Table of mean nearest-neighbour distance, band gap and density for crystals that contain strontium

Below are the mean nearest-neighbour distance, band gap and density for 8 crystals that contain strontium. All values were calculated with WC using SIESTA. As a rule, WC tends to give smaller band gaps than those found by measurement.

```
crystal            mean nearest-neighbour distance (Å)  band gap (eV)  density (g/cm³)
SrPbO2 (P4/mmm)                                  2.573          0.248             7.88
Sr2TaBiO6 (Pmm2)                                 2.092          1.719             6.62
BaSrTi2O6 (Fm-3m)                                2.135          1.765             5.64
SrO2 (I4/mmm)                                    1.860          2.818             4.80
SrO (P6_3/mmc)                                   2.451          2.658             4.31
Sr2H2BrCl (P4mm)                                 2.686          3.931             4.04
Sr2CaS3 (P-3m1)                                  2.918          2.298             3.41
SrAl4 (I4/mmm)                                   2.782          0.000             2.97
```

- Sr2CaS3 has the largest mean nearest-neighbour distance in the table, 2.918 Å, and SrO2 the smallest, 1.860 Å.
- In most cases, a crystal with a larger mean nearest-neighbour distance has a lower density.
- Against this tendency, SrPbO2 has a larger mean nearest-neighbour distance than SrO2 (2.573 Å against 1.860 Å) and still a higher density (7.88 g/cm³ against 4.80 g/cm³).